The table lists the band gaps of 11 crystals that contain aluminium, calculated with LDA in FLEUR. We take the crystal structures from an earlier relaxation with r2SCAN+D3(BJ). The formula alone fixes the mean atomic mass, so it is not a calculated result.

| crystal | band gap (eV) | mean atomic mass (u) |
|---|---|---|
| Al2SeS (Cm) | 1.3 | 41.2 |
| Al2SeS (R3m) | 1.2 | 41.2 |
| Al2SeS (P-6m2) | 1.1 | 41.2 |
| AlSe (R3m) | 1.1 | 53.0 |
| ScAlSe3 (P3m1) | 1.1 | 61.8 |
| Al2Ga2Se3S (P3m1) | 1.0 | 57.8 |
| Al2TeSe (P-3m1) | 0.9 | 65.1 |
| AlBPN (P-6m2) | 0.7 | 20.7 |
| Al2GeTe4 (R-3m) | 0.0 | 91.0 |
| AlAuO2 (P4/mmm) | 0.0 | 64.0 |
| AlSb (R-3m) | 0.0 | 74.4 |

The mean band gap is 1.1 eV for the 7 crystals that contain selenium and 0.2 eV for all others. The table shows a tendency for the mean atomic mass to decrease as the band gap increases. Compare AlSe with AlBPN: AlSe has the larger band gap (1.1 eV versus 0.7 eV) but the higher mean atomic mass (53.0 u versus 20.7 u). Compared with measurement, LDA usually underestimates band gaps.